For 13 crystals that contain tin, the effective electron mass, minimum direct gap and effective hole mass were calculated with LDA using SIESTA 5.4.2, and the results are collected in the table below. Before these calculations, all structures were relaxed using r2SCAN. No calculation was needed for the mean atomic mass, which is obtained from the formula. Calculations of this kind do not tell us whether all of these crystals can actually be made, and some of them exist only on paper.

```
crystal    structure  mean atomic mass (u)  electron mass (mₑ)  minimum direct gap (eV)  hole mass (mₑ)
ZnAg2SnS4     Pmn2_1                    66                0.10                      0.4           0.236
SnC           P6_3mc                    65                0.10                      1.1           0.249
IrSnSe        P2_1/c                   130                2.26                      0.8           0.342
ZrSnO3          P4mm                    52                0.35                      2.1           0.521
Si6SnC7          R3m                    27                0.40                      2.3           0.597
Si5SnC6           R3                    28                0.38                      2.6           0.695
TiSnPb2O6      Fm-3m                    68                0.29                      2.5           0.782
Li2SnO3       Cmc2_1                    30                0.45                      2.2           1.265
SiGe2SnO8       Cmmm                    35                0.26                      1.6           1.379
SnO2          rutile                    50                0.17                      0.8           1.400
ZrSnO4          Pnc2                    46                0.55                      2.9           2.287
Mg2SnF6        P-62m                    31                0.60                      4.1           2.931
Sn2Bi2O7       Fd-3m                    70                0.40                      2.9           3.394
```

The minimum direct gap ranges from 0.4 eV for ZnAg2SnS4 to 4.1 eV for Mg2SnF6. Crystals with a larger effective hole mass tend to have a larger minimum direct gap as well, although the trend is not perfect. The trend does not hold everywhere. Compare SnO2 and Si6SnC7, with an effective hole mass of 1.400 mₑ and 0.597 mₑ respectively. Although SnO2 has the larger effective hole mass, its minimum direct gap of 0.8 eV is smaller than the 2.3 eV found for Si6SnC7.